# Minimum direct gaps across crystals that contain chlorine

I ran PBE calculations in CP2K 2026.2 for 14 crystals that contain chlorine, and the table collects their minimum direct gaps. The crystal structures were relaxed with PBEsol before these calculations. The mean atomic mass is not a calculated result. It follows from the formula.

| crystal | structure | minimum direct gap (eV) | mean atomic mass (u) |
|---|---|---|---|
| Li4BrCl3 | C2/m | 5.633 | 26.8 |
| RbK5Cl6 | C2/m | 5.229 | 41.1 |
| NaCl | rock salt | 5.170 | 29.2 |
| Li2BrCl | P3m1 | 5.096 | 32.3 |
| CsRbCl2 | P-3m1 | 5.019 | 72.3 |
| Cs6BrCl5 | Cmmm | 4.982 | 87.9 |
| Ba5Br8Cl2 | P4/n | 4.716 | 93.1 |
| Cs4ZnCl6 | Im-3m | 4.121 | 73.6 |
| Ag6ICl5 | Cmmm | 2.367 | 79.3 |
| K2LiInCl6 | P4/mmm | 1.654 | 41.3 |
| LiInTl2Cl6 | P4/mmm | 1.600 | 74.3 |
| Cs2Pb2Br3Cl3 | P-4m2 | 1.581 | 102.6 |
| InTlBrCl | P4mm | 1.304 | 108.6 |
| Cs2LiInCl6 | P4/mmm | 1.222 | 60.0 |

Of all entries, Li4BrCl3 has the largest minimum direct gap, at 5.633 eV, and Cs2LiInCl6 has the smallest, at 1.222 eV. Crystals with a higher mean atomic mass mostly have a smaller minimum direct gap, though not in every case. Ba5Br8Cl2 does not fit the trend. Compared with Cs2LiInCl6, its mean atomic mass is higher (93.1 u against 60.0 u), while its minimum direct gap is larger (4.716 eV against 1.222 eV). The mean atomic mass hardly separates Cs4ZnCl6 (73.6 u) from LiInTl2Cl6 (74.3 u). The minimum direct gap does: 4.121 eV against 1.600 eV.